Silicon vacancies compared by maximum gap near the Fermi level and outward shift of the neighbours

We calculated the maximum gap near the Fermi level and outward shift of the neighbours of 14 silicon vacancies with r2SCAN, using the unnamed plane-wave code, and list them in the table.

```
crystal,crystal structure,defect,max. gap near the Fermi level (eV),mean outward shift of neighbours (Å)
Zn2SiO4,I-42d,"Si vacancy, cell of 27 atoms",1.7,0.2
Si4GeSnC4,I-4,"Si vacancy, cell of 39 atoms",0.7,0.0
Si9Ge,Cm,"Si vacancy (site 2 of 9), cell of 29 atoms",0.2,-0.1
ZrSiC2,R3m,"Si vacancy, cell of 63 atoms",0.9,0.5
Si3SnO8,Immm,"Si vacancy (site 1 of 2), cell of 47 atoms",4.3,0.2
SiC4,R-3m,"Si vacancy, cell of 69 atoms",1.2,-0.1
SiGe,wurtzite,"Si vacancy, cell of 35 atoms",0.2,-0.1
GaCuSiSe4,I-4,"Si vacancy, cell of 34 atoms",1.2,-0.5
TiSi2O6,C222,"Si vacancy, cell of 35 atoms",3.0,-0.3
SiC,P6_3mc,"Si vacancy (site 1 of 2), cell of 31 atoms",0.7,0.2
ZrHfSi2O8,C2/m,"Si vacancy, cell of 35 atoms",2.2,0.4
SiS,–,"Si vacancy, sheet, cell of 47 atoms",0.6,-0.6
BaSi2,P4_332,"Si vacancy, cell of 47 atoms",0.2,0.1
ThHfSi2O8,I-4m2,"Si vacancy (site 1 of 2), cell of 35 atoms",3.4,-0.2
```

At 0.5 Å, the outward shift of the neighbours of the Si vacancy in ZrSiC2 is the largest in the table. At the other end stands the Si vacancy in SiS, whose outward shift of the neighbours of −0.6 Å is the smallest. For these crystals, there is no evident connection between the outward shift of the neighbours and the maximum gap near the Fermi level.